**Band gaps for crystals of space group P3m1 that contain oxygen: calculated values**

For 13 crystals of space group P3m1 that contain oxygen, the band gaps were calculated with RPBE, using GPAW, and are collected in the following table. Before these calculations, the structures were relaxed with PBEsol. No calculation was needed for the mean atomic mass, since it follows from the formula.

```json
[
  {"crystal": "YAgTeO", "band gap (eV)": 0.00, "mean atomic mass (u)": 85.1},
  {"crystal": "InAgTeO", "band gap (eV)": 0.00, "mean atomic mass (u)": 91.6},
  {"crystal": "LaAgTeO", "band gap (eV)": 0.00, "mean atomic mass (u)": 97.6},
  {"crystal": "MgCd2O3", "band gap (eV)": 0.41, "mean atomic mass (u)": 49.5},
  {"crystal": "Mg2ZnCdO4", "band gap (eV)": 1.12, "mean atomic mass (u)": 36.3},
  {"crystal": "SiGeSn4O8", "band gap (eV)": 1.41, "mean atomic mass (u)": 50.3},
  {"crystal": "MgZnO2", "band gap (eV)": 1.91, "mean atomic mass (u)": 30.4},
  {"crystal": "ZrHfTiO6", "band gap (eV)": 2.00, "mean atomic mass (u)": 46.0},
  {"crystal": "ZrHfGeO6", "band gap (eV)": 2.24, "mean atomic mass (u)": 48.7},
  {"crystal": "Si2GeSnO8", "band gap (eV)": 3.14, "mean atomic mass (u)": 31.3},
  {"crystal": "HfSi2GeO8", "band gap (eV)": 4.15, "mean atomic mass (u)": 36.3},
  {"crystal": "Mg4SiGeO8", "band gap (eV)": 4.18, "mean atomic mass (u)": 23.3},
  {"crystal": "TiSi3O8", "band gap (eV)": 4.33, "mean atomic mass (u)": 21.7}
]
```

The 3 crystals that contain tellurium have a mean band gap of 0.00 eV, and the others one of 2.49 eV. The band gap and the mean atomic mass broadly run in opposite directions: the crystals with a larger band gap mostly have a lower mean atomic mass. An exception is seen with ZrHfGeO6 and Mg2ZnCdO4: ZrHfGeO6 has the larger band gap (2.24 eV against 1.12 eV), yet its mean atomic mass (48.7 u) is higher than that of Mg2ZnCdO4 (36.3 u).

Measured band gaps are usually larger than those calculated with RPBE.